Comparing elastic constant C12, shear modulus, elastic constant C11 and mean nearest-neighbour distance across crystals that contain aluminium

This table lists the elastic constant C12, shear modulus, elastic constant C11 and mean nearest-neighbour distance of 10 crystals that contain aluminium. The values were calculated with PBE in SIESTA.

| crystal | structure | C12 (GPa) | shear modulus (GPa) | C11 (GPa) | mean nearest-neighbour distance (Å) |
|---|---|---|---|---|---|
| La3AlP | Pm-3m | 9.22 | 28.37 | 126 | 3.024 |
| La3AlN | Pm-3m | 34.39 | 43.82 | 133 | 2.775 |
| InAlSb2 | P-4m2 | 18.59 | 24.41 | 81 | 2.760 |
| TaAlRu2 | Heusler | 151.82 | 135.57 | 431 | 2.681 |
| Al2CdSe4 | spinel | 57.09 | 24.59 | 79 | 2.609 |
| Al2Cu | antifluorite | 67.27 | 55.63 | 161 | 2.513 |
| Al3As2P | I-4m2 | 26.76 | 42.03 | 135 | 2.451 |
| ZnAlCo | half-Heusler | 90.31 | 27.94 | 163 | 2.437 |
| AlAgS2 | I-42d | 58.97 | 12.80 | 82 | 2.361 |
| AlIn3N4 | P3m1 | 89.06 | 57.06 | 203 | 2.084 |

The shear modulus and the elastic constant C11 seem to rise together. There may be exceptions to this. The trend does not hold for La3AlN and ZnAlCo. La3AlN has a shear modulus of 43.82 GPa, while ZnAlCo has 27.94 GPa. However, La3AlN has an elastic constant C11 of 133 GPa, which is lower than the 163 GPa of ZnAlCo. Another case is Al2CdSe4 compared with AlAgS2. Here Al2CdSe4 has 24.59 GPa for the shear modulus and AlAgS2 has 12.80 GPa. For the elastic constant C11, the value of Al2CdSe4 is 79 GPa and that of AlAgS2 is 82 GPa. This means that Al2CdSe4 has the higher shear modulus but a lower elastic constant C11. TaAlRu2 has a shear modulus of 135.57 GPa. This is the highest shear modulus in the table. AlAgS2 has the lowest shear modulus, at 12.80 GPa.